Table of bulk modulus and formation energy for crystals that contain tungsten

For 7 crystals that contain tungsten, the bulk modulus and formation energy were computed with PET-OMAD-S using UPET, and the results are given in the table.

\begin{tabular}{lrr}
\hline
crystal & bulk modulus (GPa) & formation energy (eV/atom) \\
\hline
W2C (P-31m) & 326.92 & -0.07 \\
W3Mo5 (C2/m) & 273.31 & 0.00 \\
Ta2NbW3 (Cmmm) & 226.98 & -0.04 \\
TaWSi2C4 (P222\_1) & 216.19 & 0.28 \\
W2Si3Ge (Amm2) & 207.87 & -0.32 \\
W2MoSi5Ge (Cm) & 206.27 & -0.42 \\
TiWSi4 (Cmme) & 169.71 & -0.48 \\
\hline
\end{tabular}

Crystals with a higher formation energy generally have a higher bulk modulus as well. The tendency does not hold for TaWSi2C4 and W2C: TaWSi2C4 has the higher formation energy of the two, 0.28 eV/atom against -0.07 eV/atom, but its bulk modulus, 216.19 GPa, is lower than that of W2C, 326.92 GPa. At 0.28 eV/atom, TaWSi2C4 has the highest formation energy in the table, and TiWSi4, at -0.48 eV/atom, has the lowest.